For 7 crystals of space group Cmmm, I calculated the maximum zone-centre phonon frequency without LO shift, formation energy and bulk modulus with PBEsol, using CP2K 2026.2. The values are collected below.

| crystal | max. phonon at Γ, no LO shift (cm⁻¹) | formation energy (eV/atom) | bulk modulus (GPa) |
|---|---|---|---|
| TiSi | 364 | −0.63 | 144 |
| GeSnO4 | 731 | −1.54 | 184 |
| NbWO4 | 706 | −2.28 | 277 |
| HfSiO4 | 852 | −3.06 | 249 |
| Ta2S5 | 421 | −0.72 | 83 |
| TiSiO4 | 844 | −2.89 | 241 |
| ZrGeO4 | 766 | −2.48 | 208 |

The highest bulk modulus in the table belongs to NbWO4 (277 GPa), and the lowest to Ta2S5 (83 GPa). There is a general tendency for the formation energy to be lower in crystals whose bulk modulus is higher, with some departures. Compare NbWO4 with TiSiO4. The bulk modulus is 277 GPa for NbWO4 and 241 GPa for TiSiO4, so it is higher for NbWO4, yet the formation energy of NbWO4, −2.28 eV/atom, is higher than the −2.89 eV/atom of TiSiO4.